Using PET-OMAD-S in UPET, mean nearest-neighbour distance and surface energy were calculated for 9 films with (001) faces, and the table gives the results.

```
crystal       crystal structure    film  mean nearest-neighbour distance (Å)  surface energy (J/m²)
ZnO(001)              rock salt  14.9 Å                                 2.12                   0.68
TaSi2(001)               I4/mmm   8.2 Å                                 2.58                   2.15
AgP2(001)                P2_1/c   3.6 Å                                 2.22                   0.82
SnO2(001)                rutile   8.1 Å                                 2.01                   2.05
Pt2SiGe(001)             P2_1/c   7.3 Å                                 2.39                   1.48
PtSn4(001)                 Ccce   9.8 Å                                 2.68                   0.77
ScInO3(001)                C2/m  19.7 Å                                 2.07                   0.82
HfPtSi(001)                Pnma   3.8 Å                                 2.49                   2.24
TaAs2(001)                 C2/m  13.5 Å                                 2.58                   1.96
```

Comparing the surface energy with the mean nearest-neighbour distance row by row gives no clear pattern. The mean nearest-neighbour distance is largest for PtSn4(001) (2.68 Å) and smallest for SnO2(001) (2.01 Å).